Density of states near the Fermi level and distance to the site's neighbours in a set of point defects in crystals that contain silicon

The table below lists the density of states near the Fermi level and distance to the site's neighbours of 9 point defects in crystals that contain silicon, and every value in it was calculated with PBE in GPAW.

| crystal | crystal structure | defect | DOS within 0.4 eV of the Fermi level (states/eV per atom) | mean distance to neighbours (Å) |
|---|---|---|---|---|
| WSiGe | I4mm | Al-doped, cell of 27 atoms | 0.2 | 2.6894 |
| Si2Pb3C3 | – | 8.33% As, sheet | 0.2 | 2.0775 |
| TiSi2 | Cmcm | 25% Hf | 0.3 | 2.7431 |
| NbReSi | P-62m | 11.1% Ge | 0.5 | 2.5806 |
| Si2Ge3Sn | P3m1 | Bi-doped, cell of 24 atoms | 0.2 | 2.8050 |
| Pt4Si3Ge | Pm | 16.7% As | 0.3 | 2.7494 |
| TiSi | Pnma | 25% Hf | 0.4 | 2.7093 |
| SiGe2Sn3 | P3m1 | N-doped, cell of 24 atoms | 0.2 | 2.2728 |
| SrHg2Si2 | Imm2 | 12.5% Al, −1.2% biaxial strain in the (001) plane | 0.3 | 2.6351 |

For these crystals, the distance to the site's neighbours varies without any clear link to the density of states near the Fermi level. If we sort the table by distance to the site's neighbours, Bi-doped Si2Ge3Sn comes out on top with 2.8050 Å, and Si2Pb3C3 with 8.33% As sits at the bottom with 2.0775 Å.